### Calculated ionisation energy and band gap of films with (010) faces

The table below gives the ionisation energy and band gap of 8 films with (010) faces, calculated with PBEsol+D3(BJ) in SIESTA. The structures used had previously been relaxed with PBE.

| crystal | crystal structure | film | ionisation energy (eV) | band gap (eV) |
|---|---|---|---|---|
| GaIn2SbAs2(010) | Imm2 | 13.1 Å | 4.5 | 0.491 |
| GaIn3N4(010) | Cm | 3.5 Å | 5.4 | 1.351 |
| Al3GaAs3P(010) | Cm | 8.0 Å | 5.3 | 1.152 |
| MgBe3O4(010) | Cm | 4.3 Å | 5.8 | 3.795 |
| Zn3HgS4(010) | Cm | 3.9 Å | 6.1 | 2.939 |
| SiGeO4(010) | Cmmm | 12.4 Å | 7.9 | 1.943 |
| Ga3Sb2As(010) | Imm2 | 12.9 Å | 4.5 | 0.371 |
| Mg2ZnO3(010) | Immm | 6.4 Å | 4.9 | 2.517 |

The largest band gap in the table belongs to MgBe3O4(010), at 3.795 eV, and the smallest to Ga3Sb2As(010), at 0.371 eV. The band gaps and ionisation energies broadly rise together: crystals with a larger band gap mostly show a higher ionisation energy. One departure from the tendency involves MgBe3O4(010) and SiGeO4(010). Although MgBe3O4(010) has the larger band gap of the two, at 3.795 eV against 1.943 eV, its ionisation energy of 5.8 eV is lower than the 7.9 eV of SiGeO4(010). Mg2ZnO3(010) and GaIn3N4(010) likewise break the trend. The band gap of Mg2ZnO3(010) is larger, at 2.517 eV compared with 1.351 eV, whereas its ionisation energy is lower: 4.9 eV against 5.4 eV for GaIn3N4(010). For the 4 crystals that contain gallium, the band gap averages 0.841 eV. The remaining entries average 2.798 eV.